Band gap and ionisation energy in a set of films that contain sulfur

Using Quantum ESPRESSO with revPBE, the band gap and ionisation energy of 7 films that contain sulfur were calculated, and they are listed in the following table. Before these calculations, the structures were relaxed with a different method, PBEsol.

```
crystal            crystal structure                    film  band gap (eV)  ionisation energy (eV)
Mg2Zn2SeS3(11-20)               P3m1                   9.8 Å           2.68                     5.8
CdHgS2(11-20)                      –   8 Å, S at the surface           1.44                     5.8
GeSnS2(010)                       Cm                   5.9 Å           0.47                     4.2
ZnCdTeS(110)                       –   9 Å, S at the surface           1.18                     5.4
CdHgTeS(11-20)                     –  8 Å, Te at the surface           1.50                     5.3
CdHgSeS(11-20)                     –  8 Å, Se at the surface           1.40                     5.6
MgCdSeS(11-20)                  P3m1                   8.3 Å           2.47                     6.2
```

Crystals with a larger band gap mostly have a higher ionisation energy as well. CdHgTeS(11-20) and CdHgSeS(11-20) break the pattern. The band gap is 1.50 eV for CdHgTeS(11-20) and 1.40 eV for CdHgSeS(11-20), yet the ionisation energy of CdHgTeS(11-20), 5.3 eV, is lower than the 5.6 eV of CdHgSeS(11-20).